# Results for crystals that contain rhodium: density and bulk modulus

Below are density and bulk modulus for 15 crystals that contain rhodium. These are calculated values, obtained with SevenNet-l3i5 in SevenNet.

```
crystal          structure  density (g/cm³)  bulk modulus (GPa)
CoRhIr2               C2/m             16.6               291.1
TaCo2Rh             P4/mmm             12.7               217.6
Cu6PtRh              P-6m2             11.1               170.9
Zn4Cu2AuRh            Pmmm             10.1               130.5
Co4Ni2Rh               R3m              9.4               216.8
YNiRh4                Cmmm              9.3               181.3
Al12Ni2Rh6Ir3Ru       Fmm2              9.0               196.2
Fe3Rh3SiGe2            P-6              8.4               168.9
Al12Ni2Rh6IrRu3       Fmm2              8.1               201.3
FeRhSi               P-62m              7.6               163.3
Zr3Al3PdRh2          P-62m              7.0               137.1
ZnCdRh4O8            F-43m              7.0               163.2
Al4CoNi2Rh            Pmmm              6.4               170.8
NaLi2Rh3O6            C2/m              5.9               130.6
Al4CuRh               I422              5.0               119.8
```

Where the bulk modulus is higher, the density is mostly higher too. An exception: Al4CoNi2Rh has a higher bulk modulus than Zn4Cu2AuRh (170.8 GPa against 130.5 GPa), yet its density of 6.4 g/cm³ is lower than the 10.1 g/cm³ of Zn4Cu2AuRh. The bulk modulus ranges from 119.8 GPa for Al4CuRh to 291.1 GPa for CoRhIr2.